In the table, 15 crystals that contain molybdenum are given with their maximum zone-centre phonon frequency without LO shift, mean nearest-neighbour distance and minimum optical phonon frequency, which were obtained from PET-OMat-S calculations in UPET 0.3.1.

| crystal | structure | max. phonon at Γ, no LO shift (cm⁻¹) | mean nearest-neighbour distance (Å) | min. optical phonon at Γ (cm⁻¹) |
|---|---|---|---|---|
| NbMo3O8 | P2/m | 664.63 | 2.0267 | -553.5 |
| Nb2MoN3 | I4/mmm | 624.10 | 2.1362 | -168.2 |
| Sc2MoN2O2 | P-6m2 | 642.35 | 2.1183 | -141.6 |
| ReMoO6 | P6/mmm | 893.50 | 1.8986 | -136.7 |
| CrMo2Si2N5 | R3m | 702.18 | 1.9783 | -72.0 |
| Ti3Co8Mo | R3m | 371.10 | 2.4691 | -53.1 |
| TiCo8Mo3 | P-4m2 | 386.00 | 2.4590 | -45.7 |
| TaCo4Mo | F-43m | 371.26 | 2.4885 | -32.1 |
| Ti2CrMo5N8 | P3m1 | 627.08 | 2.1260 | 67.4 |
| AgIrWMo | Pmm2 | 232.46 | 2.7786 | 85.8 |
| Fe2WMoO8 | P2 | 838.25 | 1.9069 | 104.1 |
| TaCo4Ni2Mo | Amm2 | 282.14 | 2.4942 | 108.9 |
| VMoC | I-4m2 | 767.48 | 2.0050 | 140.8 |
| Ti3MoN2 | Imm2 | 633.44 | 2.0336 | 158.7 |
| W2Mo | P-3m1 | 224.70 | 2.7494 | 159.1 |

Crystals with a higher maximum zone-centre phonon frequency without LO shift tend to have a smaller mean nearest-neighbour distance. Sc2MoN2O2 and Ti3MoN2 go against this. Although the maximum zone-centre phonon frequency without LO shift of Sc2MoN2O2 (642.35 cm⁻¹) is higher than that of Ti3MoN2 (633.44 cm⁻¹), a larger mean nearest-neighbour distance is obtained for Sc2MoN2O2: 2.1183 Å against 2.0336 Å. Where a phonon frequency in the table is shown with a minus sign, an imaginary frequency is meant, and the structure is not stable in this form.